Here are 11 crystals that contain niobium. For each one the table gives the mean nearest-neighbour distance, minimum optical phonon frequency and maximum zone-centre phonon frequency without LO shift. These are calculated values, from SevenNet-0 runs in SevenNet 0.13.0.

| crystal | mean nearest-neighbour distance (Å) | min. optical phonon at Γ (cm⁻¹) | max. phonon at Γ, no LO shift (cm⁻¹) |
|---|---|---|---|
| Ti2NbVO8 (Pmmm) | 1.9846 | -161 | 693 |
| Li2TaNbO6 (C2) | 2.0076 | 27 | 732 |
| CaZrNbPbO6 (F-43m) | 2.2160 | -164 | 758 |
| NbSnPb2O6 (P4/mmm) | 2.2208 | -100 | 624 |
| Cs3TaNb2O9 (Cmmm) | 2.2459 | -314 | 736 |
| Nb2Se5 (I4/mmm) | 2.4659 | -64 | 311 |
| TaNbAsP (Cm) | 2.5473 | 82 | 328 |
| TiNbCo2 (Pmm2) | 2.5476 | 33 | 202 |
| TaNbMn4 (F-43m) | 2.5511 | 43 | 280 |
| NbCo3 (Cu3Au type) | 2.5806 | 119 | 206 |
| TiNbRu2 (Heusler) | 2.7168 | 55 | 166 |

The mean nearest-neighbour distance ranges from 1.9846 Å for Ti2NbVO8 to 2.7168 Å for TiNbRu2. On the whole, a crystal with a larger mean nearest-neighbour distance has a lower maximum zone-centre phonon frequency without LO shift. This is a tendency, not a law. CaZrNbPbO6 is an exception. Its mean nearest-neighbour distance is larger than that of Ti2NbVO8 (2.2160 Å against 1.9846 Å). Yet its maximum zone-centre phonon frequency without LO shift is higher: 758 cm⁻¹ against 693 cm⁻¹. Read the minus signs with care. A negative entry here is an imaginary frequency, and it tells us that the structure is unstable as it stands.